Computed gap between filled and empty levels and maximum shift of a host atom for germanium interstitials in crystals that contain nitrogen

Calculations with PBEsol, run in VASP, provide the gap between filled and empty levels and maximum shift of a host atom of the 6 germanium interstitials in crystals that contain nitrogen below.

| crystal | crystal structure | defect | gap between filled and empty levels (eV) | max. shift of a host atom (Å) |
|---|---|---|---|---|
| Si3Ge3N8 | R3 | Ge interstitial, cell of 29 atoms | 1.3 | 1.34 |
| MgGeN2 | R3m | Ge interstitial, cell of 29 atoms | 1.1 | 1.61 |
| Ge3Sn3N8 | R3 | Ge interstitial, cell of 29 atoms | 0.1 | 1.15 |
| Ge3N4 | P6_3/m | Ge interstitial, cell of 29 atoms | 0.0 | 0.06 |
| Ge2SiN4 | Cc | Ge interstitial, cell of 29 atoms | 0.6 | 1.12 |
| Si2GeN4 | P2_1/m | Ge interstitial, cell of 29 atoms | 0.5 | 0.19 |

No crystal here exceeds the Ge interstitial in MgGeN2 in maximum shift of a host atom (1.61 Å), and none falls below the Ge interstitial in Ge3N4 (0.06 Å). Crystals with a larger gap between filled and empty levels tend to have a larger maximum shift of a host atom as well, though not in every case. One exception involves the Ge interstitial in Si3Ge3N8 and the Ge interstitial in MgGeN2. The gap between filled and empty levels of the Ge interstitial in Si3Ge3N8 (1.3 eV) exceeds that of the Ge interstitial in MgGeN2 (1.1 eV), while its maximum shift of a host atom (1.34 Å) is smaller than that of the Ge interstitial in MgGeN2 (1.61 Å).